Density and volume per atom for a set of crystals of two elements

The table lists the density and volume per atom of 14 crystals of two elements, calculated with PBE in the unnamed code. The mean atomic mass needs no calculation beyond the formula.

```
crystal     structure  density (g/cm³)  volume per atom (Å³)  mean atomic mass (u)
AuPb5          P4/mmm              9.0                  37.8                 205.5
YTl2      cubic Laves              9.7                  28.3                 165.9
Y5F              I4/m              4.7                  27.2                  77.3
WS        zinc blende              6.8                  26.3                 108.0
Sn5H             R-3m              6.8                  24.1                  99.1
PbB            P4/nmm              9.1                  19.8                 109.0
Ta3Br          P4/mmm             13.9                  18.6                 155.7
PbF2           I4/mmm              7.8                  17.5                  81.7
Ga3Mo          I4/mmm              8.2                  15.4                  76.3
SrO         CsCl type              5.6                  15.4                  51.8
MnSi4          P6/mmm              3.7                  14.8                  33.5
Zn6O             P3m1              6.6                  14.7                  58.3
Ni2Ru    antifluorite              8.3                  14.5                  72.8
SiN         CsCl type              3.9                   8.9                  21.0
```

As a rule, where the mean atomic mass is higher, the volume per atom is larger too. Against this tendency, Ta3Br has a higher mean atomic mass than Y5F (155.7 u against 77.3 u) and yet a smaller volume per atom (18.6 Å³ against 27.2 Å³).